A table of band gap, density and lattice parameter a for crystals of space group P-43m

Here we present band gap, density and lattice parameter a for 21 crystals of space group P-43m, all calculated with r2SCAN+D3(BJ) in VASP.

| crystal | band gap (eV) | density (g/cm³) | a (Å) |
|---|---|---|---|
| Ga4SbAs3 | 0.458 | 5.4 | 5.7606 |
| Al3InN4 | 3.103 | 4.6 | 4.5090 |
| Al4Sb3As | 1.162 | 4.2 | 6.0276 |
| BeCu3Te4 | 0.000 | 6.2 | 5.7554 |
| PbBr4 | 0.790 | 4.8 | 5.6532 |
| Si4GeC3 | 0.000 | 3.7 | 4.6493 |
| HfBr4 | 4.326 | 4.4 | 5.7078 |
| Ge5C3 | 0.000 | 5.8 | 4.8621 |
| Al3InAs4 | 1.903 | 4.3 | 5.7527 |
| AlIn3N4 | 0.896 | 6.3 | 4.8222 |
| NaSrIn3P4 | 0.716 | 3.9 | 6.2576 |
| Al4SbAs3 | 1.069 | 3.9 | 5.7786 |
| In4SbAs3 | 0.000 | 5.6 | 6.1929 |
| In4As3P | 0.383 | 5.4 | 6.0279 |
| Al3InP4 | 2.040 | 3.1 | 5.5510 |
| KSrIn3P4 | 0.627 | 3.7 | 6.4366 |
| SnI4 | 1.294 | 4.5 | 6.1549 |
| Si5C3 | 0.000 | 3.0 | 4.6274 |
| SiGe3C4 | 2.036 | 5.4 | 4.5016 |
| ZrI4 | 2.821 | 4.2 | 6.2031 |
| Ga3AlN4 | 2.853 | 5.5 | 4.4585 |

AlIn3N4 shows the highest density in the table, at 6.3 g/cm³, while Si5C3 shows the lowest, at 3.0 g/cm³. Across these crystals, the density gives little guide to the lattice parameter a. The mean density comes to 5.5 g/cm³ across the 3 crystals that contain nitrogen, and to 4.5 g/cm³ across the others. In4As3P and Ga3AlN4 have nearly the same density (5.4 g/cm³ and 5.5 g/cm³) but clearly different lattice parameters a (6.0279 Å and 4.4585 Å). The density shows no steady trend as one element moves down its group (Al3InN4 4.6 g/cm³, Al3InP4 3.1 g/cm³, Al3InAs4 4.3 g/cm³).